**Results: density, volume per atom and minimum direct gap for crystals that contain sulfur**

The table below lists the density, volume per atom and minimum direct gap of 7 crystals that contain sulfur, which I calculated with rVV10 in VASP 6.6.1.

| crystal | structure | density (g/cm³) | volume per atom (Å³) | minimum direct gap (eV) |
|---|---|---|---|---|
| H6C14SN2OF2 | P-1 | 1.710 | 10.765 | 0.259 |
| TiS3 | P2_1/m | 3.137 | 19.062 | 0.347 |
| ZnPbS2 | P-6m2 | 4.929 | 28.356 | 0.352 |
| Pb4TeSeS2 | Pm | 7.342 | 31.082 | 0.611 |
| SnSeS | P2_1/m | 5.006 | 25.402 | 0.706 |
| Sc2Ge2Se2S3 | P3m1 | 4.001 | 22.563 | 0.976 |
| H2C3S2 | P2_1/c | 1.805 | 13.431 | 1.228 |

As a rule in this table, a larger volume per atom goes together with a higher density. An exception is ZnPbS2: its volume per atom is larger than that of SnSeS (28.356 Å³ against 25.402 Å³), yet its density is lower (4.929 g/cm³ against 5.006 g/cm³). Mean atomic mass over volume per atom gives the density. In u and Å³ this needs a factor of 1.6605 to come out in g/cm³. The density ranges from 1.710 g/cm³ for H6C14SN2OF2 to 7.342 g/cm³ for Pb4TeSeS2.